Table of density and volume per atom for crystals of space group I4mm that contain germanium

I calculated the density and volume per atom of 9 crystals of space group I4mm that contain germanium with PBE, using VASP 6.6.1, and collected the results in the following table.

| crystal | density (g/cm³) | volume per atom (Å³) |
|---|---|---|
| VSiGe | 6.1 | 13.84 |
| Ni4SiGe3 | 7.7 | 13.00 |
| Zn2FeRu3Ge2 | 9.6 | 13.69 |
| Pt4SiGe3 | 13.3 | 16.05 |
| CeNi2SiGe | 7.4 | 16.14 |
| LuCo2SiGe | 8.8 | 14.80 |
| Pd2Pt2SiGe3 | 11.1 | 15.91 |
| VW4Si9Ge | 9.0 | 13.69 |
| Pd4SiGe3 | 8.9 | 15.73 |

Of all the crystals in the table, CeNi2SiGe had the largest volume per atom (16.14 Å³), and Ni4SiGe3 had the smallest volume per atom (13.00 Å³). The volume per atom and the density did not appear to be related in any clear way. Density equals the mean atomic mass divided by the volume per atom. When the mass was taken in u and the volume in Å³, a factor of 1.6605 converted the result to g/cm³. The volume per atom increased steadily along the series Ni4SiGe3 13.00 Å³, Pd4SiGe3 15.73 Å³, Pt4SiGe3 16.05 Å³, in which one element moved down its group.